# Computed electron affinity, ionisation energy and minimum direct gap of films with (001) faces

The values below were calculated, not measured. They cover electron affinity, ionisation energy and minimum direct gap for 9 films with (001) faces and were obtained with HSEsol in VASP 6.6.1. Before these calculations, the structures had been relaxed with r2SCAN.

```
crystal      crystal structure    film  electron affinity (eV)  ionisation energy (eV)  minimum direct gap (eV)
BeO(001)              P4_2/mnm   8.1 Å                     1.3                    8.29                    7.006
CaTiO3(001)               Pnma   5.3 Å                     2.6                    7.05                    4.598
ScGaO3(001)               Pnma  10.0 Å                     3.1                    7.49                    4.407
Ta2O5(001)                C2/c  10.7 Å                     5.2                    9.53                    4.356
MgZnO2(001)           I4_1/amd   8.5 Å                     2.6                    5.55                    4.342
TiO2(001)                 Pnma   9.0 Å                     3.6                    7.68                    4.264
YbS(001)             rock salt  11.3 Å                     2.8                    5.68                    2.883
YWN3(001)                 C2/c  11.6 Å                     3.7                    6.28                    2.594
MgTe(001)            rock salt  11.9 Å                     4.2                    5.54                    1.731
```

In most pairs of crystals, the one with the larger minimum direct gap also had the higher ionisation energy. CaTiO3(001) and Ta2O5(001) did not fit the tendency. CaTiO3(001) had the larger minimum direct gap, 4.598 eV against 4.356 eV, and still the lower ionisation energy, 7.05 eV against 9.53 eV. MgZnO2(001) and YWN3(001) were a further exception: MgZnO2(001) had the larger minimum direct gap (4.342 eV against 2.594 eV), yet its ionisation energy was lower than that of YWN3(001) (5.55 eV against 6.28 eV).